Substitution energy, change in volume per atom, gap between filled and empty levels and distance to the site's neighbours of indium-doped crystals that contain arsenic

We calculated the substitution energy, change in volume per atom, gap between filled and empty levels and distance to the site's neighbours for 8 indium-doped crystals that contain arsenic, using r2SCAN in the unnamed plane-wave code, and collected the results in the table that follows.

```
crystal     crystal structure                      defect  substitution energy (eV)  change in volume (%)  gap between filled and empty levels (eV)  mean distance to neighbours (Å)
MgSnAsP            I2_12_12_1  In-doped, cell of 40 atoms                      1.60                 1.105                                      0.00                            2.623
KHgAs                P6_3/mmc  In-doped, cell of 24 atoms                      0.23                 1.116                                      0.00                            2.637
ZnGa2SiAs4              I-42m  In-doped, cell of 40 atoms                      0.30                 1.171                                      1.24                            2.598
GaAs                 wurtzite  In-doped, cell of 36 atoms                      0.29                 1.317                                      0.86                            2.596
Cd2AsP3                    C2  In-doped, cell of 24 atoms                      0.59                 1.325                                      0.00                            2.717
Ga2SbAs                 P-4m2  In-doped, cell of 32 atoms                      0.16                 1.365                                      0.19                            2.701
CdGeAs2                 I-42d  In-doped, cell of 32 atoms                      0.12                 1.421                                      0.00                            2.611
Ga5As4P                    Cm  In-doped, cell of 30 atoms                      0.33                 1.552                                      1.10                            2.593
```

If you split the table, the 4 crystals that contain gallium come to a mean gap between filled and empty levels of 0.85 eV, and the rest to 0.00 eV. On the whole, the larger the distance to the site's neighbours, the smaller the gap between filled and empty levels, as a rule rather than without fail. Compare In-doped Ga2SbAs with In-doped CdGeAs2. The distance to the site's neighbours is larger for In-doped Ga2SbAs (2.701 Å against 2.611 Å), but the gap between filled and empty levels of In-doped Ga2SbAs is larger (0.19 eV against 0.00 eV).

All the defects are neutral, with energies taken for atoms exchanged with the pure elements.